Crystals of four elements, formation energy, longitudinal speed of sound, elastic constant C13 and Debye temperature

Below are formation energy, longitudinal speed of sound, elastic constant C13 and Debye temperature of 11 crystals of four elements, calculated with PET-OMat-S using UPET 0.3.1.

| crystal | structure | formation energy (eV/atom) | longitudinal speed of sound (km/s) | C13 (GPa) | elastic Debye temperature (K) |
|---|---|---|---|---|---|
| ZnPb2Te2Se | I4/mmm | −0.3210 | 2.45 | 3.40 | 149.58 |
| NaBiPI | R3m | −0.5223 | 3.06 | 17.39 | 182.75 |
| GaIn2BSb4 | R3m | 0.1938 | 3.63 | 27.05 | 206.43 |
| Mn6FePtN2 | P4/mmm | −0.2829 | 4.43 | 44.01 | 369.57 |
| MgZn2SeS2 | P3m1 | −0.9673 | 4.98 | 34.83 | 306.11 |
| Al2CoNi2Pt | P4mm | −0.4373 | 5.04 | 167.44 | 339.60 |
| MgAl4As4Se | R3m | −0.6069 | 5.48 | 31.43 | 351.65 |
| NaLi2LaP2 | P-3m1 | −0.9432 | 5.52 | 24.21 | 423.91 |
| Ni2Ru2SiGe | P3m1 | −0.2736 | 5.60 | 142.06 | 360.62 |
| TiCoNiSi6 | I4mm | −0.3744 | 7.31 | 115.56 | 550.20 |
| TiNbPC | R3m | −0.8114 | 7.73 | 132.33 | 618.08 |

The highest elastic constant C13 belongs to Al2CoNi2Pt (167.44 GPa) and the lowest to ZnPb2Te2Se (3.40 GPa). Where the elastic constant C13 is higher, the longitudinal speed of sound is mostly higher as well. One exception is Mn6FePtN2. Its elastic constant C13 is higher than that of NaLi2LaP2 (44.01 GPa vs 24.21 GPa), but its longitudinal speed of sound is lower (4.43 km/s vs 5.52 km/s). The 3 crystals that contain nickel have a mean elastic constant C13 of 141.69 GPa, the others 39.33 GPa.